Ionisation energy, minimum direct gap and electron affinity for films with (010) faces, as calculated

For 8 films with (010) faces, the table gives the ionisation energy, minimum direct gap and electron affinity. These are calculated values, obtained with LDA in SIESTA 5.4.2. The crystal structures used here had been relaxed beforehand with HSE06.

```
crystal          crystal structure    film  ionisation energy (eV)  minimum direct gap (eV)  electron affinity (eV)
Ga2O3(010)                    Pbcn   7.5 Å                     6.8                      0.9                   5.869
Li3AlGa2O6(010)                 Cm   9.2 Å                     6.3                      1.9                   4.391
Mg2CdSe3(010)                   Cc  12.7 Å                     6.3                      2.1                   4.226
Al2BAs3(010)                  Imm2  17.1 Å                     4.8                      0.8                   4.204
SnPb4TeSe4(010)                R3m   6.5 Å                     4.8                      0.8                   4.133
SrN6(010)                     Fddd   5.7 Å                     6.1                      4.1                   2.203
CaAl2O4(010)                P2_1/m   3.8 Å                     5.7                      4.2                   1.684
SrCa4O5(010)                  C2/m   3.4 Å                     3.6                      3.0                   0.635
```

On the whole, the ionisation energy is higher where the electron affinity is larger, although this is a tendency and not a strict rule. Al2BAs3(010) and SrN6(010) go against the tendency. Although the electron affinity of Al2BAs3(010) is larger (4.204 eV versus 2.203 eV), its ionisation energy is lower than that of SrN6(010) (4.8 eV versus 6.1 eV).